# Mean nearest-neighbour distance and lattice parameter c calculated for crystals of space group Fmm2

I calculated the mean nearest-neighbour distance and lattice parameter c of 9 crystals of space group Fmm2 with vdW-DF-C09, using SIESTA 5.4.2, and collected the results in the following table.

```
crystal      mean nearest-neighbour distance (Å)  c (Å)
Pb2Se3S                                   2.6292   9.02
Al3Cu2Ir                                  2.4278   8.59
Al3Cu2Ag                                  2.5139   8.50
Ga2In2TeSe3                               2.6903  11.32
Cd3Sn5Se8                                 2.7944   7.77
Al3NiCu2                                  2.4068   8.40
Cd3Sn5S8                                  2.6641   7.53
Sn2Se3S                                   2.6128   8.96
Cd3Sn5O8                                  2.2084   8.89
```

The largest lattice parameter c in the table was found for Ga2In2TeSe3, at 11.32 Å, while the smallest lattice parameter c was that of Cd3Sn5S8, at 7.53 Å. The lattice parameter c and the mean nearest-neighbour distance did not appear to be related in any clear way.